## Table of formation energy and volume per atom for crystals that contain copper

The table below lists the formation energy and volume per atom of 10 crystals that contain copper, as I calculated them with r2SCAN in the unnamed code. I did not calculate the mean atomic mass. It follows directly from the formula of each crystal.

```
crystal      structure  formation energy (eV/atom)  volume per atom (Å³)  mean atomic mass (u)
Cu3Au3Sn2        P-6m2                      0.0468                  17.0                127.37
ZrTaCu            I4mm                      0.0490                  17.4                111.91
CuRuMo2           Cmmm                      0.1613                  14.1                 89.13
CuMo            P4/mmm                      0.2491                  13.6                 79.75
CuGe2As3            Cc                     -0.0687                  22.0                 72.26
AlCu2Ru          F-43m                     -0.1794                  12.6                 63.79
AlCu7            Fm-3m                     -0.0943                  11.8                 58.98
Al3Cu2Ag        P4/mmm                     -0.1022                  14.2                 52.65
SrLaCuTeO6       F-43m                     -2.1191                  12.9                 51.37
Al3Cu       Cu3Au type                     -0.0316                  14.7                 36.12
```

In most pairs of crystals, the one with the higher formation energy also has the higher mean atomic mass. The tendency does not hold for Al3Cu and AlCu2Ru. The formation energy of Al3Cu is higher (-0.0316 eV/atom against -0.1794 eV/atom), but its mean atomic mass (36.12 u) is lower than that of AlCu2Ru (63.79 u). I find another exception in CuMo versus Cu3Au3Sn2. The formation energy is higher for CuMo, 0.2491 eV/atom against 0.0468 eV/atom, but the mean atomic mass of CuMo (79.75 u) is lower than that of Cu3Au3Sn2 (127.37 u). The formation energy ranges from -2.1191 eV/atom for SrLaCuTeO6 to 0.2491 eV/atom for CuMo.